For 11 films that contain hydrogen, the surface energy, electron affinity, minimum direct gap and ionisation energy were calculated with r2SCAN in GPAW, and the results are collected in the following table.

| crystal | crystal structure | film | surface energy (J/m²) | electron affinity (eV) | minimum direct gap (eV) | ionisation energy (eV) |
|---|---|---|---|---|---|---|
| SrAlSnH(11-20) | P3m1 | 6.7 Å | 0.823 | 3.81 | 0.7 | 4.1 |
| KH2N(100) | P4_2/ncm | 12.4 Å | 0.144 | 1.09 | 2.5 | 3.6 |
| NaLiSiH6(110) | F-43m | 5.0 Å | 0.407 | 2.45 | 2.8 | 5.2 |
| NaHO(010) | P2_1/m | 5.1 Å | 0.574 | 1.37 | 3.1 | 4.5 |
| SrH2(001) | Pnma | 7.2 Å | 0.595 | 1.10 | 3.6 | 4.7 |
| CaH2(010) | Pnma | 7.1 Å | 0.711 | 1.09 | 3.9 | 4.8 |
| Li2HCl(11-20) | R-3m | 5.0 Å | 0.417 | 1.39 | 4.0 | 5.3 |
| Na2PtH6(111) | Fm-3m | 12.5 Å | 0.214 | 1.84 | 4.3 | 6.0 |
| H4BrN(110) | P-43m | 11.2 Å | 0.206 | 1.46 | 4.4 | 5.9 |
| NaH(001) | rock salt | 16.8 Å | 0.246 | 0.60 | 4.4 | 4.4 |
| MgH2(001) | rutile | 13.5 Å | 0.814 | 1.64 | 4.6 | 5.6 |

Among the crystals listed, MgH2(001) has the largest minimum direct gap, at 4.6 eV, whereas the smallest minimum direct gap, 0.7 eV, belongs to SrAlSnH(11-20). As a rule, though not without exceptions, the crystals with the higher ionisation energies are also those with the larger minimum direct gaps. Comparison of NaLiSiH6(110) with NaH(001) shows a departure from this pattern. The ionisation energy of NaLiSiH6(110) is higher (5.2 eV compared with 4.4 eV), whereas its minimum direct gap is smaller (2.8 eV compared with 4.4 eV). Another deviation is observed for Na2PtH6(111) and MgH2(001). Of the two, the higher ionisation energy belongs to Na2PtH6(111), at 6.0 eV against 5.6 eV, whereas the minimum direct gap of Na2PtH6(111) is smaller, at 4.3 eV against 4.6 eV.